# Crystals that contain chromium: shear modulus, band gap and elastic constant C13

In the table below, 6 crystals that contain chromium are listed together with their shear modulus, band gap and elastic constant C13, which were calculated with rVV10 using the unnamed plane-wave code.

| crystal | structure | shear modulus (GPa) | band gap (eV) | C13 (GPa) |
|---|---|---|---|---|
| CrCu2S4 | P-42m | 15.9 | 0.24 | 10.2 |
| Cr2SiGeS6 | R3 | 23.3 | 0.63 | 16.2 |
| Cr2SiGeSe6 | R3 | 19.8 | 0.71 | 15.7 |
| VCrTe4 | P-3m1 | 15.9 | 0.00 | 24.7 |
| Cr2SiGeTe6 | R3 | 17.4 | 0.36 | 15.3 |
| CrCo2S4 | P-42m | 15.5 | 0.00 | 20.1 |

Crystals with a higher shear modulus mostly have a larger band gap as well. Cr2SiGeS6 and Cr2SiGeSe6 run against this tendency. Although Cr2SiGeS6 has the higher shear modulus (23.3 GPa, compared with 19.8 GPa for Cr2SiGeSe6), its band gap of 0.63 eV is smaller than the 0.71 eV of Cr2SiGeSe6. Cr2SiGeS6 is found to have the highest shear modulus in the table (23.3 GPa), while CrCo2S4 has the lowest (15.5 GPa).